Calculations with GPAW at the LDA level furnish the band gaps of the 6 crystals of space group Pmm2 that contain oxygen collected in the following table. Structural relaxation had been carried out in advance with PBEsol. The column giving the mean atomic mass is derived from the formula, not from the calculations.

| crystal | band gap (eV) | mean atomic mass (u) |
|---|---|---|
| Ba2TaBiO6 | 1.79 | 76 |
| ZrTiPb2O6 | 2.23 | 65 |
| TaNbO5 | 1.89 | 51 |
| ZrTiSn2O6 | 1.46 | 47 |
| TaNbV2O8 | 0.00 | 42 |
| ZrTiGe2O6 | 1.50 | 38 |

The band gap ranges from 0.00 eV for TaNbV2O8 to 2.23 eV for ZrTiPb2O6. The mean atomic mass and the band gap broadly rise together: where the one is higher, the other is usually larger as well. Compare Ba2TaBiO6 with ZrTiPb2O6. With 76 u against 65 u, Ba2TaBiO6 has a higher mean atomic mass, yet its band gap of 1.79 eV is smaller than the 2.23 eV of ZrTiPb2O6. Down the group, the band gap follows no single direction: ZrTiGe2O6 1.50 eV, ZrTiSn2O6 1.46 eV, ZrTiPb2O6 2.23 eV.

One should expect band gaps from LDA to come out somewhat smaller than measured ones. It should be borne in mind that such calculations say nothing about whether every one of these crystals can be synthesised. Some are purely hypothetical.